Density and mean nearest-neighbour distance for crystals of space group Fmmm

For 8 crystals of space group Fmmm we calculated the density and mean nearest-neighbour distance with MACE-MPA-0 in MACE. The values are set out in the following table. Mean atomic masses are taken from the formulae rather than from the calculations.

```json
[
  {"crystal": "WMo4", "density (g/cm³)": 12.0, "mean nearest-neighbour distance (Å)": 2.7300, "mean atomic mass (u)": 113.5},
  {"crystal": "Nb3Al7Ru2", "density (g/cm³)": 5.9, "mean nearest-neighbour distance (Å)": 2.6389, "mean atomic mass (u)": 55.8},
  {"crystal": "Ta3Mo2", "density (g/cm³)": 14.2, "mean nearest-neighbour distance (Å)": 2.7383, "mean atomic mass (u)": 146.9},
  {"crystal": "Ta2Al9W", "density (g/cm³)": 7.3, "mean nearest-neighbour distance (Å)": 2.6410, "mean atomic mass (u)": 65.7},
  {"crystal": "AgSnPb", "density (g/cm³)": 9.4, "mean nearest-neighbour distance (Å)": 3.0445, "mean atomic mass (u)": 144.6},
  {"crystal": "LaTaN2O", "density (g/cm³)": 9.1, "mean nearest-neighbour distance (Å)": 2.1536, "mean atomic mass (u)": 72.8},
  {"crystal": "In2TeS", "density (g/cm³)": 5.2, "mean nearest-neighbour distance (Å)": 2.8576, "mean atomic mass (u)": 97.3},
  {"crystal": "MnSnBi", "density (g/cm³)": 9.5, "mean nearest-neighbour distance (Å)": 2.9025, "mean atomic mass (u)": 127.5}
]
```

- A higher mean atomic mass tends to go with a larger mean nearest-neighbour distance, although not in every case.
- Compare Ta3Mo2 with MnSnBi: mean atomic mass 146.9 u against 127.5 u, mean nearest-neighbour distance 2.7383 Å against 2.9025 Å. Here the higher mean atomic mass comes with a smaller mean nearest-neighbour distance, contrary to the tendency.
- For mean nearest-neighbour distance, the extremes are AgSnPb at 3.0445 Å and LaTaN2O at 2.1536 Å, the former being the largest and the latter the smallest in the table.